**Results for films with (010) faces: density of states near the Fermi level and work function**

The table below covers 7 films with (010) faces. Its columns give the density of states near the Fermi level and work function. None of these values was measured. They come from WC calculations in SIESTA. The structures used here come from an earlier relaxation with r2SCAN.

```
crystal,crystal structure,film,DOS within 0.2 eV of the Fermi level (states/eV per atom),work function (eV)
HfTiN2(010),Pmmn,4.4 Å,0.46,2.1
ZrTiNbN3(010),Imm2,8.8 Å,0.46,2.6
HfWO4(010),Cmmm,10.4 Å,0.63,3.2
HfTaNbC3(010),Imm2,6.7 Å,0.26,3.3
TiSiGe(010),Fdd2,6.5 Å,1.02,3.8
Nb2AsP(010),Imm2,5.1 Å,1.02,4.2
ZrHfCo4Si4(010),C2/m,5.5 Å,1.01,4.4
```

ZrHfCo4Si4(010) has the largest work function in the table, at 4.4 eV. HfTiN2(010) has the smallest work function, at 2.1 eV. Crystals with a larger work function tend to have a higher density of states near the Fermi level as well. HfTaNbC3(010) and HfTiN2(010) break the pattern. HfTaNbC3(010) has the larger work function, at 3.3 eV against 2.1 eV. Its density of states near the Fermi level, 0.26 states/eV per atom, is lower than the 0.46 states/eV per atom of HfTiN2(010). Among the crystals that contain titanium, 3 in all, the mean work function is 2.8 eV. Among the others it is 3.8 eV.